### Crystals of two elements: mean nearest-neighbour distance and density

The table below lists the mean nearest-neighbour distance and density of 9 crystals of two elements, as calculated with SG4 in VASP. The column with the mean atomic mass requires no calculation, since it is determined by the formula alone.

| crystal | mean nearest-neighbour distance (Å) | mean atomic mass (u) | density (g/cm³) |
|---|---|---|---|
| SiO2 (P6_222) | 1.615 | 20 | 2.405 |
| ZnS (wurtzite) | 2.319 | 49 | 4.209 |
| ReO3 (ReO3 type) | 1.884 | 59 | 7.273 |
| AlRu (CsCl type) | 2.577 | 64 | 8.069 |
| MgTe (NiAs type) | 2.944 | 76 | 4.943 |
| WMo3 (Fm-3m) | 2.718 | 118 | 12.663 |
| SnTe2 (CdI2 type) | 3.016 | 125 | 6.981 |
| W3Mo (Fm-3m) | 2.730 | 162 | 17.167 |
| OsRe (Pmma) | 2.686 | 188 | 22.037 |

OsRe shows the highest density in the table (22.037 g/cm³), while the lowest belongs to SiO2 (2.405 g/cm³). In general, a higher density goes together with a higher mean atomic mass. An exception is ReO3. Its density of 7.273 g/cm³ exceeds the 4.943 g/cm³ of MgTe, but its mean atomic mass, 59 u, is lower than that of MgTe, 76 u. That MgTe is less dense than ReO3, even with heavier atoms, follows from the greater room its atoms take up: the volume per atom is 25.52 Å³ for MgTe and 13.37 Å³ for ReO3.